### Table of band gaps for crystals that contain cadmium

Calculations with revPBE in Quantum ESPRESSO 7.5 were carried out for 7 crystals that contain cadmium, and the resulting band gaps are collected in the table. Structural relaxation was done separately with r2SCAN, and the relaxed structures were used as input. Unlike the other columns, the mean atomic mass is taken from the formula rather than from the calculations.

| crystal | mean atomic mass (u) | band gap (eV) |
|---|---|---|
| CdPbTe2 (I4/mcm) | 144 | 0.25 |
| Zn3Cd3TeS5 (P3m1) | 68 | 0.37 |
| MgCd2HgS4 (P3m1) | 72 | 0.89 |
| ZnIn4CdO8 (F-43m) | 55 | 1.27 |
| MgZnCd2S4 (P3m1) | 55 | 1.65 |
| Tl2CdSe2O6 (R-3m) | 70 | 3.17 |
| K2CdSe2O6 (R-3m) | 40 | 3.95 |

The largest band gap in the table is found for K2CdSe2O6 (3.95 eV), and the smallest band gap for CdPbTe2 (0.25 eV). A larger band gap mostly goes together with a lower mean atomic mass in this table. Exceptions exist, such as Tl2CdSe2O6 compared with ZnIn4CdO8. The band gap of Tl2CdSe2O6 (3.17 eV) is larger than that of ZnIn4CdO8 (1.27 eV), but its mean atomic mass (70 u) is higher than 55 u. Averaged over the 3 crystals that contain oxygen, the band gap comes to 2.80 eV, while the other crystals give a mean of 0.79 eV.